## Calculated densities for crystals of space group P6_3/mmc that contain silicon

Here are densities for 8 crystals of space group P6_3/mmc that contain silicon. None of these are measured. They were calculated with PET-OMat-S in UPET. Note on the mass column: it is taken from the formula, not from the calculations.

| crystal | density (g/cm³) | mean atomic mass (u) |
|---|---|---|
| SrZnSi | 4.13 | 60.36 |
| SiSn | 4.37 | 73.40 |
| CoSi | 4.85 | 43.51 |
| LaCuSi | 5.96 | 76.85 |
| Ni2Si | 7.36 | 48.49 |
| Pd2Si | 9.25 | 80.31 |
| Ta2V3Si | 10.18 | 90.47 |
| Pt2Si | 15.26 | 139.41 |

Compare density and mean atomic mass. In most cases, the crystal with the higher density also has the higher mean atomic mass. CoSi and SrZnSi are one exception. The density of CoSi is higher (4.85 g/cm³ against 4.13 g/cm³). But its mean atomic mass is lower (43.51 u against 60.36 u). Why is SrZnSi less dense than CoSi? Its atoms are heavier, but they take up more room: 24.3 Å³ per atom, against 14.9 Å³. Density is mean atomic mass divided by volume per atom. The larger volume more than makes up for the higher mass. Pt2Si has the highest density, at 15.26 g/cm³. SrZnSi has the lowest, at 4.13 g/cm³.